Here I report calculated Young's modulus and transverse speed of sound for 10 crystals that contain tungsten. All values come from PET-OMAD-S calculations carried out in UPET 0.3.1. I stress that calculations of this kind cannot tell whether every crystal here can be synthesised. Some are known only on paper.

| crystal | Young's modulus (GPa) | transverse speed of sound (km/s) |
|---|---|---|
| RbKW2O6 (Fm-3m) | 309 | 3.93 |
| CoW2B2 (Immm) | 502 | 3.71 |
| VW2Si3 (Cm) | 288 | 3.36 |
| TaNbWP3 (Cm) | 288 | 3.35 |
| WSiC2 (P6_3mc) | 208 | 3.01 |
| VWPC (R3m) | 215 | 2.87 |
| TaWMo3 (Cm) | 244 | 2.58 |
| ZnCdW2O8 (P2) | 107 | 2.23 |
| ZnWPb2O6 (Fm-3m) | 127 | 2.17 |
| WMoSn2O10 (Pm) | 38 | 1.71 |

Of all entries, RbKW2O6 has the highest transverse speed of sound (3.93 km/s) and WMoSn2O10 the lowest (1.71 km/s). As a rule, though not without exceptions, the crystals with a higher Young's modulus are also those whose transverse speed of sound is higher. An exception: TaWMo3 has a higher Young's modulus than WSiC2 (244 GPa against 208 GPa), yet its transverse speed of sound of 2.58 km/s is lower than the 3.01 km/s of WSiC2.